**Crystals that contain fluorine: volume per atom and maximum atomic spin moment**

The table lists the volume per atom and maximum atomic spin moment of 13 crystals that contain fluorine, as calculated with PBE+U in VASP 6.6.1. No calculation is involved in the mean atomic mass, which is given by the formula of each crystal.

```
crystal,structure,volume per atom (Å³),max. spin moment of an atom (μB),mean atomic mass (u)
Cs4MnCo3F12,C2/m,17.3,4.67,49.57
CsInNiF6,Imma,17.7,1.84,46.71
VSnOF5,C2/m,13.8,1.00,35.08
LiNi2AgF6,Cmcm,11.6,1.83,34.62
RbVMnF6,Imma,17.2,4.67,33.93
MnAlAgF6,P4_2nm,13.4,4.69,33.75
SrCaNiF6,Aea2,14.3,1.84,33.38
LiVSnF6,P312,14.2,1.89,32.29
Sr2Mg2CoF10,C2/m,12.9,2.79,31.52
MnAlF5,Cmcm,12.6,4.69,25.27
MnAl2O4F,P3_2,13.7,3.94,23.99
Li2VZnF7,Imma,12.5,1.90,23.93
Na2VF6,P4_2/mnm,14.2,0.99,23.43
```

Nearly equal maximum atomic spin moment (4.67 μB for RbVMnF6, 4.69 μB for MnAlF5) does not imply similar volume per atom here, as the values of 17.2 Å³ and 12.6 Å³ show. No clear relation between the maximum atomic spin moment and the volume per atom is apparent in this table. A mean maximum atomic spin moment of 4.53 μB is found for the 5 crystals that contain manganese. The others average 1.76 μB.